### Volume per atom, band gap and density for crystals that contain caesium: calculated values

The table below gives the volume per atom, band gap and density of 9 crystals that contain caesium, as calculated with PBE in VASP 6.6.1.

| crystal | volume per atom (Å³) | band gap (eV) | density (g/cm³) |
|---|---|---|---|
| CsLaNb2O7 (P4/mmm) | 16.10 | 1.62 | 5.3 |
| Cs2LiAlI6 (P4/mmm) | 41.84 | 0.17 | 4.2 |
| CsSnI3 (cubic perovskite) | 50.10 | 0.50 | 4.2 |
| Cs3K3ZnSe4 (P6_3mc) | 37.76 | 1.61 | 3.6 |
| CsGaS2 (C2/c) | 33.02 | 3.07 | 3.4 |
| Cs2Ca2Br3Cl3 (P-3m1) | 37.65 | 4.29 | 3.1 |
| CsKLiLaCl6 (F-43m) | 31.01 | 4.59 | 2.8 |
| Cs2KScCl6 (Fm-3m) | 33.90 | 4.03 | 2.8 |
| CsLiH4SO5 (Cm) | 13.27 | 4.49 | 2.7 |

The band gap and the density broadly run in opposite directions: the crystals with a larger band gap mostly have a lower density. This does not hold for CsLaNb2O7 and Cs2LiAlI6. The band gap of CsLaNb2O7 is larger (1.62 eV against 0.17 eV), but its density is higher, at 5.3 g/cm³ against 4.2 g/cm³. The band gap is almost equal for CsLaNb2O7 (1.62 eV) and Cs3K3ZnSe4 (1.61 eV), whereas the density differs clearly, at 5.3 g/cm³ against 3.6 g/cm³. The highest density in the table is found for CsLaNb2O7 (5.3 g/cm³), and the lowest for CsLiH4SO5 (2.7 g/cm³). The band gaps given here were obtained with PBE, which usually gives smaller values than measurement.